## Table: effective electron mass and effective hole mass for single layers

Here I collect 7 single layers together with their effective electron mass and effective hole mass. All values come from my own PBEsol+D3 calculations in GPAW. These values rest on structures that had already been relaxed, using r2SCAN rather than the present method.

\begin{tabular}{lrr}
\hline
crystal & electron mass (mₑ) & hole mass (mₑ) \\
\hline
Bi2Sb2Te3Se3 & 0.11 & 0.488 \\
GaInSe2 & 0.16 & 3.259 \\
GaInS2 & 0.21 & 3.435 \\
BiSbTe2Se & 0.10 & 0.426 \\
BiSbSe3 & 0.11 & 0.860 \\
GaInTe2 & 0.13 & 2.356 \\
BiSbTe3 & 0.09 & 0.395 \\
\hline
\end{tabular}

The effective electron mass ranges from 0.09 mₑ for BiSbTe3 up to 0.21 mₑ for GaInS2. Where the effective electron mass is larger, the effective hole mass is mostly larger as well.